The table lists mean nearest-neighbour distance, effective electron mass, band gap and formation energy for 10 crystals that contain lithium, calculated with PBEsol in VASP.

| crystal | mean nearest-neighbour distance (Å) | electron mass (mₑ) | band gap (eV) | formation energy (eV/atom) |
|---|---|---|---|---|
| Li3AgF4 (R-3m) | 2.0635 | 1.4 | 2.2 | -2.4450 |
| Li2AlGaO4 (Pmn2_1) | 1.8314 | 0.4 | 3.8 | -2.4385 |
| Li4GeO4 (P-1) | 1.8487 | 0.6 | 4.0 | -2.0473 |
| Li2NbBiO6 (C2/m) | 2.0238 | 0.7 | 1.8 | -1.9309 |
| Li4SnO4 (P-1) | 1.9486 | 0.5 | 2.6 | -1.8980 |
| LiCuO (Cmme) | 1.8179 | 0.5 | 1.0 | -1.0812 |
| LiAgBrCl (P3m1) | 2.4392 | 0.3 | 2.1 | -1.0548 |
| KLiTaNbSe6 (R3) | 2.5354 | 0.4 | 0.4 | -0.7437 |
| Li4MgP2 (R-3m) | 2.4612 | 0.2 | 0.7 | -0.5503 |
| NaLi3Ge8N12 (Cm) | 1.8750 | 0.3 | 2.7 | -0.4350 |

The effective electron mass of Li3AgF4, 1.4 mₑ, is the largest in the table. That of Li4MgP2, 0.2 mₑ, is the smallest. In most cases, the larger the effective electron mass, the lower the formation energy. Against the tendency: effective electron mass 0.7 mₑ for Li2NbBiO6 and 0.4 mₑ for Li2AlGaO4, formation energy -1.9309 eV/atom and -2.4385 eV/atom. The formation energy of Li2NbBiO6 is thus higher despite its larger effective electron mass.